**Effective electron mass, volume per atom and band gap calculated for crystals that contain oxygen**

Calculations with PBE, run in VASP 6.6.1, gave the effective electron mass, volume per atom and band gap of 11 crystals that contain oxygen, which are listed in the table. The mean atomic mass was taken from the chemical formula and was not calculated.

| crystal | mean atomic mass (u) | electron mass (mₑ) | volume per atom (Å³) | band gap (eV) |
|---|---|---|---|---|
| ZnO (P6_3mc) | 41 | 0.121 | 12.399 | 0.65 |
| Zn3Al2GaIn3O12 (Cm) | 41 | 0.226 | 11.802 | 1.52 |
| SrMgTeO (Cmcm) | 64 | 0.237 | 23.465 | 1.68 |
| Ti2Pb4Sb2O13 (Imm2) | 66 | 0.315 | 14.005 | 1.35 |
| LuScGa2O6 (P-3m1) | 46 | 0.342 | 11.761 | 2.55 |
| GaPO4 (P3_121) | 27 | 0.517 | 13.592 | 4.41 |
| MgZn2SnO4 (P3m1) | 42 | 0.522 | 13.861 | 0.34 |
| Sr2ZrHfO6 (P4mm) | 54 | 0.593 | 14.409 | 3.44 |
| Rb2Al2BiSbO7 (P3m1) | 51 | 0.759 | 19.268 | 3.26 |
| NaCu7O4 (C2/m) | 44 | 1.440 | 14.135 | 0.77 |
| La3ScCl4O4 (I4mm) | 56 | 2.203 | 19.118 | 3.98 |

The volume per atom ranged from 11.761 Å³ for LuScGa2O6 to 23.465 Å³ for SrMgTeO, so these two crystals had the smallest and the largest volume per atom in the set. Crystals with a higher mean atomic mass mostly had a larger volume per atom as well. Comparing Ti2Pb4Sb2O13 with Rb2Al2BiSbO7 went against the tendency: the mean atomic mass of Ti2Pb4Sb2O13 was higher (66 u against 51 u), yet its volume per atom was smaller (14.005 Å³ against 19.268 Å³). Among the crystals in the table, 3 contain gallium. Their mean volume per atom came to 12.385 Å³, while the remaining crystals averaged 16.332 Å³. It should be kept in mind that calculations of this kind do not establish that every crystal here can be made. Some are known only on paper.